The change in volume per atom, substitution energy and distance to the site's neighbours of 15 tin-doped crystals follow. They were calculated with UPET, using PET-OMat-S.

| crystal | crystal structure | defect | change in volume (%) | substitution energy (eV) | mean distance to neighbours (Å) |
|---|---|---|---|---|---|
| NiS2 | Pa-3 | Sn-doped, cell of 24 atoms | 6.979 | 1.24 | 2.66 |
| Li2PNO2 | Cmc2_1 | Sn-doped, cell of 36 atoms | 6.139 | 5.53 | 1.99 |
| Si3N4 | P6_3/m | Sn-doped, cell of 28 atoms | 4.280 | 4.26 | 1.99 |
| SiC | zinc blende | Sn-doped, cell of 32 atoms | 3.054 | 2.81 | 2.11 |
| Si2Ge | Cm | Sn-doped, cell of 24 atoms | 2.703 | 0.50 | 2.56 |
| Al3Ga3Sb4As2 | Cm | Sn-doped, cell of 24 atoms | 2.408 | 0.71 | 2.81 |
| HfH2 | I4/mmm | Sn-doped, cell of 48 atoms | 2.382 | 3.56 | 2.41 |
| YSi3 | I4/mmm | Sn-doped, cell of 32 atoms | 2.066 | 0.59 | 2.75 |
| Al2Ga3As2P3 | Cm | Sn-doped, cell of 30 atoms | 1.768 | 1.43 | 2.57 |
| Al3In3SbAs3P2 | P31m | Sn-doped, cell of 36 atoms | 1.569 | 1.05 | 2.70 |
| Rh | fcc | Sn-doped, cell of 27 atoms | 1.554 | −0.48 | 2.75 |
| Al2Ga5As6P | R3m | Sn-doped, cell of 42 atoms | 1.472 | 1.24 | 2.64 |
| La2TiBiO6 | R3 | Sn-doped, cell of 40 atoms | 1.197 | 4.50 | 2.06 |
| Ga3SbS4 | I4/mmm | Sn-doped, cell of 32 atoms | −0.313 | −0.59 | 2.78 |
| PbSe | rock salt | Sn-doped, cell of 32 atoms | −0.454 | 0.28 | 3.07 |

The highest substitution energy belongs to Sn-doped Li2PNO2, at 5.53 eV. The lowest substitution energy belongs to Sn-doped Ga3SbS4, at −0.59 eV. The substitution energy and the distance to the site's neighbours tend to move in opposite directions. A higher substitution energy usually comes with a smaller distance to the site's neighbours. Not every pair fits. For Sn-doped NiS2 the substitution energy is 1.24 eV and the distance to the site's neighbours is 2.66 Å. For Sn-doped Si2Ge they are 0.50 eV and 2.56 Å. The distance to the site's neighbours of Sn-doped NiS2 is larger, although its substitution energy is higher.

The defects are neutral. Their energies refer to atoms exchanged with the pure elements.